### Calculated volume per atom and density for crystals that contain oxygen

Here are 10 crystals that contain oxygen with their volume per atom and density. The values come from MACE-MPA-0 calculations run in MACE 0.3.16. No calculation is behind the mean atomic mass. It is read off the formula.

| crystal | structure | mean atomic mass (u) | volume per atom (Å³) | density (g/cm³) |
|---|---|---|---|---|
| BiSbS2O2 | Cmmm | 71.14 | 19.674 | 6.00 |
| LiTi4TlO8 | F-43m | 37.91 | 12.245 | 5.14 |
| ZrHfPb3O7 | I4mm | 83.61 | 15.736 | 8.82 |
| HfGe3O8 | Pmmm | 43.70 | 10.515 | 6.90 |
| BaCaPb2O6 | P4/mmm | 68.78 | 15.816 | 7.22 |
| KBa4Sb3O | I4/mcm | 107.74 | 36.426 | 4.91 |
| Zr2AuSbO6 | P4/mmm | 59.72 | 14.088 | 7.04 |
| HfO2 | P4_2/nmc | 70.16 | 11.251 | 10.36 |
| Sr4ZrHfTi2O12 | Pmm2 | 45.40 | 13.623 | 5.53 |
| ScIn3O6 | R-3 | 48.54 | 12.948 | 6.22 |

The volume per atom runs from 10.515 Å³ for HfGe3O8 up to 36.426 Å³ for KBa4Sb3O. On the whole, volume per atom goes up with mean atomic mass: where the mean atomic mass is higher, the volume per atom tends to be larger too.

Compare HfO2 and Sr4ZrHfTi2O12: HfO2 has a mean atomic mass of 70.16 u and Sr4ZrHfTi2O12 one of 45.40 u, so HfO2 has the higher mean atomic mass. Its volume per atom is smaller, though: 11.251 Å³ for HfO2, 13.623 Å³ for Sr4ZrHfTi2O12. For the 3 crystals that contain antimony, the volume per atom averages 23.396 Å³. The others average 13.162 Å³.

Whether all of these crystals can be made is not something these calculations show. A few exist only on paper.